A comparison of formation energy, lattice parameter a and density across crystals with the cubic Laves structure

This section turns to 13 crystals with the cubic Laves structure, whose formation energy, lattice parameter a and density were computed with PET-OMAD-S as implemented in UPET and are listed in the table that follows. It should be kept in mind that the mean atomic mass is determined by the formula and is not an outcome of the calculations.

| crystal | formation energy (eV/atom) | a (Å) | mean atomic mass (u) | density (g/cm³) |
|---|---|---|---|---|
| ScGa2 | −0.5533 | 7.416 | 61.47 | 6.006 |
| CsBi2 | −0.3545 | 9.617 | 183.62 | 8.228 |
| KBi2 | −0.3258 | 9.440 | 152.35 | 7.217 |
| KSb2 | −0.3107 | 9.045 | 94.21 | 5.074 |
| LaAg2 | −0.2676 | 8.107 | 118.22 | 8.841 |
| InPt2 | −0.2136 | 7.504 | 168.33 | 15.879 |
| NaBi2 | −0.1813 | 9.264 | 146.98 | 7.367 |
| MgZn2 | −0.1394 | 7.251 | 51.69 | 5.404 |
| TaV2 | −0.0941 | 7.048 | 94.28 | 10.732 |
| NaAg2 | −0.0453 | 7.850 | 79.58 | 6.555 |
| ZrV2 | 0.0456 | 7.253 | 64.37 | 6.722 |
| Ru2Mo | 0.3493 | 7.037 | 99.36 | 11.363 |
| Ru2W | 0.3662 | 7.035 | 128.66 | 14.725 |

The lattice parameter a and the formation energy tend to run in opposite directions here: a larger lattice parameter a usually goes together with a lower formation energy. NaBi2 runs against this tendency: its lattice parameter a of 9.264 Å is larger than that of ScGa2 (7.416 Å), yet its formation energy, −0.1813 eV/atom, is higher than the −0.5533 eV/atom found for ScGa2. Although the lattice parameter a of TaV2 (7.048 Å) is almost identical to that of Ru2Mo (7.037 Å), the two differ markedly in formation energy, with −0.0941 eV/atom against 0.3493 eV/atom.